**Crystals that contain copper: mean nearest-neighbour distance, density and formation energy**

The table lists mean nearest-neighbour distance, density and formation energy for 11 crystals that contain copper, calculated with PBE in the unnamed code. Mean atomic mass comes from the formula, not from the calculations.

| crystal | mean nearest-neighbour distance (Å) | density (g/cm³) | mean atomic mass (u) | formation energy (eV/atom) |
|---|---|---|---|---|
| CuScO2 (P-6m2) | 2.120 | 4.67 | 35.12 | -2.00 |
| CuScO2 (P4/mmm) | 2.052 | 5.45 | 35.12 | -1.78 |
| LiZr4CuS8 (F-43m) | 2.410 | 3.96 | 49.42 | -1.47 |
| LiTi4CuS8 (F-43m) | 2.336 | 3.36 | 37.03 | -1.28 |
| Zr10CuAuSn6 (P-31m) | 2.882 | 8.03 | 104.72 | -0.57 |
| Cu2ZnSnS4 (I-4) | 2.343 | 4.46 | 54.93 | -0.47 |
| Al4Ni11Cu (Pm-3m) | 2.452 | 7.39 | 51.07 | -0.38 |
| Al7NiCu4 (Pmmm) | 2.516 | 4.42 | 41.81 | -0.15 |
| CuPdSn8 (C222) | 2.810 | 7.49 | 111.96 | -0.10 |
| InNiCuAg (P4/mmm) | 2.717 | 9.30 | 86.23 | 0.04 |
| Co2Cu (P2/m) | 2.478 | 8.91 | 60.47 | 0.13 |

Formation energy ranges from -2.00 eV/atom for CuScO2 (P-6m2) to 0.13 eV/atom for Co2Cu. Crystals with a higher mean atomic mass mostly have a higher formation energy as well.

Zr10CuAuSn6 and Al7NiCu4 break the pattern. The mean atomic mass of Zr10CuAuSn6 is higher (104.72 u against 41.81 u), but its formation energy is lower (-0.57 eV/atom against -0.15 eV/atom). The tendency also fails for CuPdSn8 and Co2Cu. Although the mean atomic mass of CuPdSn8 is higher (111.96 u against 60.47 u), its formation energy is lower (-0.10 eV/atom against 0.13 eV/atom). The 3 entries that contain nickel average -0.16 eV/atom in formation energy, against -0.94 eV/atom for all other entries.